The table below lists maximum atomic spin moment, outward shift of the neighbours, maximum shift of a host atom and maximum gap near the Fermi level for 9 point defects in crystals that contain lutetium, all calculated at the r2SCAN level with the unnamed code.

```
crystal	crystal structure	defect	max. spin moment of an atom (μB)	mean outward shift of neighbours (Å)	max. shift of a host atom (Å)	max. gap near the Fermi level (eV)
LuScTa2O8	C2	Ta vacancy (site 1 of 2), cell of 23 atoms	1.111	0.2	0.332	2.76
LuVO4	I4_1/amd	V vacancy, cell of 35 atoms	1.086	0.0	0.114	1.48
LuScSi2O7	C2	Si vacancy, cell of 32 atoms	0.871	0.2	0.700	3.45
LuGaIn2O6	R3	Ga vacancy, cell of 39 atoms	0.573	0.2	0.310	2.20
LuAl2GaO6	R3	Al vacancy (site 2 of 2), cell of 39 atoms	0.402	0.3	0.296	4.19
LuAsO4	I4_1/amd	As vacancy, cell of 47 atoms	0.293	-0.4	1.792	2.08
Lu3GaO6	R-3	Ga vacancy (site 2 of 2), cell of 39 atoms	0.269	0.2	0.185	4.31
Lu2O3	Ia-3	Lu vacancy (site 2 of 2), cell of 39 atoms	0.197	0.3	0.323	4.37
LuSc2F9	Cmmm	F vacancy (site 3 of 4), cell of 23 atoms	0.127	0.0	0.336	4.66
```

Among these crystals, the Ta vacancy in LuScTa2O8 has the largest maximum atomic spin moment (1.111 μB) and the F vacancy in LuSc2F9 the smallest (0.127 μB). As a rule, a larger maximum atomic spin moment goes along with a smaller maximum gap near the Fermi level in this table. The trend does not hold for the Si vacancy in LuScSi2O7 and the As vacancy in LuAsO4. Although the Si vacancy in LuScSi2O7 has the larger maximum atomic spin moment (0.871 μB against 0.293 μB), its maximum gap near the Fermi level is larger: 3.45 eV against 2.08 eV.